Calculations with MACE-MPA-0 in MACE 0.3.16 supplied the surface energy and mean nearest-neighbour distance shown for the 12 films that contain nitrogen in this table.

| crystal | crystal structure | film | surface energy (J/m²) | mean nearest-neighbour distance (Å) |
|---|---|---|---|---|
| TiVCN(11-20) | R3m | 5.9 Å | 2.512 | 1.9696 |
| ZrN(110) | rock salt | 8.1 Å | 2.404 | 2.2163 |
| NbN(11-20) | WC type | 8.9 Å | 2.386 | 2.1539 |
| Ta2NbN3(010) | Ima2 | 13.4 Å | 2.212 | 2.0348 |
| VN(11-20) | WC type | 5.4 Å | 2.017 | 1.9393 |
| Sc2AlInN4(010) | Cm | 7.8 Å | 1.964 | 2.0529 |
| TaN(10-10) | NiAs type | 10.2 Å | 1.889 | 2.1725 |
| AlGa2N3(11-20) | P3m1 | 6.3 Å | 1.712 | 1.8677 |
| TaNb2CN2(110) | I4mm | 4.4 Å | 1.545 | 2.1399 |
| Zr2HfN3(010) | Immm | 9.1 Å | 1.397 | 2.2123 |
| InN(110) | zinc blende | 7.1 Å | 1.269 | 2.1318 |
| TaWN2(11-20) | P3m1 | 7.6 Å | 1.035 | 1.9696 |

The mean nearest-neighbour distance and the surface energy show no clear relation in this table. Although ZrN(110) and Zr2HfN3(010) are almost equal in mean nearest-neighbour distance (2.2163 Å and 2.2123 Å), they differ markedly in surface energy (2.404 J/m² and 1.397 J/m²). Of the crystals in the table, ZrN(110) has the largest mean nearest-neighbour distance, at 2.2163 Å, and AlGa2N3(11-20) has the smallest, at 1.8677 Å.